Here we give calculated band gap, ionisation energy and electron affinity for 12 films that contain sulfur. All values come from PBEsol runs in GPAW 26.7.0. Prior to these calculations, each structure was relaxed using PBE.

```
crystal	crystal structure	film	band gap (eV)	ionisation energy (eV)	electron affinity (eV)
TiSnS4(110)	Imma	10.2 Å	0.813	6.3	5.5
CdHgS2(11-20)	R3m	10.5 Å	0.937	5.8	4.9
Zn2SeS(010)	Pmc2_1	6.8 Å	1.827	5.8	3.9
In2SeS(100)	Pmn2_1	8.2 Å	1.260	5.7	4.5
ZnHg2Se2S(010)	Cm	6.3 Å	1.084	5.6	4.5
AuPS4(100)	I-4	13.1 Å	0.462	5.5	5.0
PtS(101)	P4_2/mmc	12.2 Å	0.339	5.4	5.1
Zn4TeSe2S(11-20)	P3m1	10.2 Å	1.566	5.4	3.9
Zn3Te2S(010)	Cm	18.9 Å	1.084	5.2	4.1
PbS(110)	rock salt	4.2 Å	1.739	4.9	3.2
Pb3SeS2(110)	I4/mmm	6.1 Å	1.366	4.5	3.1
Si2SO3(100)	–	8 Å, S at the surface	0.701	4.2	3.5
```

In this set, the band gap is largest for Zn2SeS(010) (1.827 eV) and smallest for PtS(101) (0.339 eV). On the whole, entries whose electron affinity is larger show a smaller band gap.

In2SeS(100) runs against this trend: its electron affinity is larger than that of Si2SO3(100) (4.5 eV against 3.5 eV), yet its band gap, at 1.260 eV, is larger than the 0.701 eV of Si2SO3(100). Here too the tendency fails, for Zn2SeS(010) and Pb3SeS2(110). Zn2SeS(010) has the larger electron affinity (3.9 eV against 3.1 eV), and still its band gap is larger (1.827 eV against 1.366 eV for Pb3SeS2(110)).